**Table of formation energy and effective hole mass for crystals that contain zinc**

The table contains 16 crystals that contain zinc together with their formation energy and effective hole mass, which were calculated with PBEsol in VASP. The mean atomic mass followed from the formula and was therefore not one of the calculated results.

| crystal | formation energy (eV/atom) | hole mass (mₑ) | mean atomic mass (u) |
|---|---|---|---|
| Zn2SiGeP4 (Pc) | -0.25 | 0.300 | 44.42 |
| Mg2Zn3CdTe6 (P3m1) | -0.51 | 0.301 | 93.56 |
| Mg2ZnHgTe4 (Cm) | -0.53 | 0.280 | 103.12 |
| Zn2Cd2TeSe2S (R3m) | -0.53 | 0.169 | 84.15 |
| Mg2Zn2CdTe5 (Imm2) | -0.55 | 0.298 | 92.98 |
| Zn3CdTeSeS2 (Cm) | -0.58 | 0.245 | 72.41 |
| Zn2Cd9HgS12 (Cm) | -0.61 | 0.312 | 71.99 |
| ZnInCdCuS4 (I-4) | -0.61 | 0.336 | 60.55 |
| Mg3Zn3Te2Se4 (Cm) | -0.80 | 0.331 | 70.01 |
| Zn4S3O (Cm) | -0.90 | 0.364 | 46.71 |
| MgZn2BeS4 (R3m) | -0.98 | 0.518 | 36.54 |
| Zr2ZnPbS6 (Pmm2) | -1.01 | 0.740 | 64.74 |
| ZnAl2GeO6 (I4/m) | -1.64 | 1.455 | 28.80 |
| Mg2Zn5O7 (R3m) | -1.82 | 0.644 | 34.82 |
| Mg2ZnO3 (P3m1) | -2.30 | 0.988 | 27.00 |
| Mg2ZnO3 (P-3m1) | -2.35 | 1.062 | 27.00 |

The formation energy ranged from -2.35 eV/atom for Mg2ZnO3 (P-3m1) to -0.25 eV/atom for Zn2SiGeP4. When the crystals were compared, those with a larger effective hole mass mostly had a lower formation energy. Mg2Zn3CdTe6 and Zn3CdTeSeS2 went against this. With 0.301 mₑ, Mg2Zn3CdTe6 had a larger effective hole mass than Zn3CdTeSeS2, which had 0.245 mₑ. Even so, the formation energy of Mg2Zn3CdTe6, -0.51 eV/atom, was higher than that of Zn3CdTeSeS2, -0.58 eV/atom. The mean formation energy was -1.80 eV/atom for the 5 crystals that contain oxygen and -0.63 eV/atom for the remaining ones.